Work function, maximum atomic spin moment and density of states near the Fermi level of films that contain manganese

We report the work function, maximum atomic spin moment and density of states near the Fermi level of 11 films that contain manganese, calculated at the PBEsol level with GPAW. Before the calculations, the structures were relaxed using PBE.

| crystal | crystal structure | film | work function (eV) | max. spin moment of an atom (μB) | DOS within 0.2 eV of the Fermi level (states/eV per atom) |
|---|---|---|---|---|---|
| Nb3Mn3Bi2As4(10-10) | – | 9 Å, Bi at the surface | 4.486 | 3.34 | 0.78 |
| NbMnAs2(10-10) | – | 9 Å, As at the surface | 4.832 | 3.27 | 0.76 |
| Mn3Bi2P(10-10) | – | 11 Å, P at the surface | 4.654 | 3.55 | 0.51 |
| MnO(110) | – | 9 Å, Mn at the surface | 3.556 | 4.23 | 0.58 |
| Mn2NiAu(110) | P4/mmm | 8.3 Å | 4.566 | 3.82 | 0.53 |
| Mn3Bi2As(10-10) | – | 11 Å, As at the surface | 4.609 | 3.57 | 0.48 |
| Nb3Mn3As4P2(10-10) | – | 9 Å, P at the surface | 4.793 | 3.22 | 0.75 |
| Mn2RuSi(110) | F-43m | 4.1 Å | 4.403 | 3.76 | 0.79 |
| MnBi(10-10) | NiAs type | 7.5 Å | 4.369 | 3.58 | 0.50 |
| MnSb(10-10) | NiAs type | 14.2 Å | 4.607 | 3.37 | 0.58 |
| Mn2CdO3(110) | – | 9 Å, Cd at the surface | 4.480 | 3.93 | 0.56 |

As a general tendency, the work function is smaller in crystals whose maximum atomic spin moment is larger. For Mn3Bi2As(10-10) and Nb3Mn3Bi2As4(10-10) the pattern is reversed: Mn3Bi2As(10-10) leads in maximum atomic spin moment (3.57 μB against 3.34 μB), yet its work function is larger (4.609 eV against 4.486 eV). We see the same departure for Mn2NiAu(110) compared with MnBi(10-10). The maximum atomic spin moment is larger for Mn2NiAu(110) (3.82 μB against 3.58 μB), yet the work function is larger for Mn2NiAu(110) (4.566 eV against 4.369 eV). The maximum atomic spin moment ranges from 3.22 μB for Nb3Mn3As4P2(10-10) to 4.23 μB for MnO(110).